**Table of maximum atomic spin moments for crystals that contain vanadium**

For 7 crystals that contain vanadium I ran r2SCAN calculations in VASP 6.6.1 to get the maximum atomic spin moments. The values are in the table. I used structures relaxed beforehand with PBE+U. The mean atomic mass is not a result of the calculations. It follows from the formula.

| crystal | max. spin moment of an atom (μB) | mean atomic mass (u) |
|---|---|---|
| VSO5 (Pnma) | 1.08 | 23 |
| K3V3B2O12 (P-62m) | 0.00 | 24 |
| Na2V2CrO8 (Pba2) | 1.92 | 25 |
| V4Bi2O9 (Pbam) | 1.94 | 51 |
| MgNb2V2O9 (Cmc2_1) | 1.81 | 33 |
| VCrFeO4 (Imma) | 3.70 | 32 |
| VMn4CdO8 (C2) | 4.53 | 37 |

On the whole the mean atomic mass goes up with the maximum atomic spin moment, with some exceptions. Compare VSO5 and K3V3B2O12. The maximum atomic spin moment of VSO5 is larger (1.08 μB against 0.00 μB), and still its mean atomic mass is lower (23 u against 24 u).